Calculated data: density, formation energy, density of states near the Fermi level and volume per atom of 8 crystals that contain antimony. Method: PBEsol. Program: SIESTA 5.4.2.

| crystal | density (g/cm³) | formation energy (eV/atom) | DOS within 0.2 eV of the Fermi level (states/eV per atom) | volume per atom (Å³) |
|---|---|---|---|---|
| SnSb (CsCl type) | 7.417 | 0.07 | 0.58 | 26.919 |
| InSbAsP (Pmm2) | 6.255 | 0.00 | 0.30 | 22.730 |
| Ga3SbAsPN2 (Cm) | 5.414 | −0.08 | 0.13 | 17.823 |
| Zn3Pt3SnSb (Pmm2) | 12.809 | −0.20 | 0.26 | 16.559 |
| Ga2In2Sb3As (R3m) | 5.538 | −0.12 | 0.03 | 30.334 |
| PdSb4 (Ccce) | 7.930 | −0.08 | 0.60 | 24.855 |
| Ga3SbP2 (P3m1) | 4.696 | −0.24 | 0.03 | 23.156 |
| ZrSb2 (Fddd) | 8.060 | −0.47 | 0.64 | 22.989 |

Split the table by whether the crystals contain gallium. The 3 that do have a mean density of states near the Fermi level of 0.06 states/eV per atom. The others average 0.48 states/eV per atom. The density follows the density of states near the Fermi level in most cases. A higher density of states near the Fermi level tends to mean a higher density. Compare SnSb with Zn3Pt3SnSb. SnSb has the higher density of states near the Fermi level (0.58 states/eV per atom against 0.26 states/eV per atom), but its density is lower (7.417 g/cm³ against 12.809 g/cm³).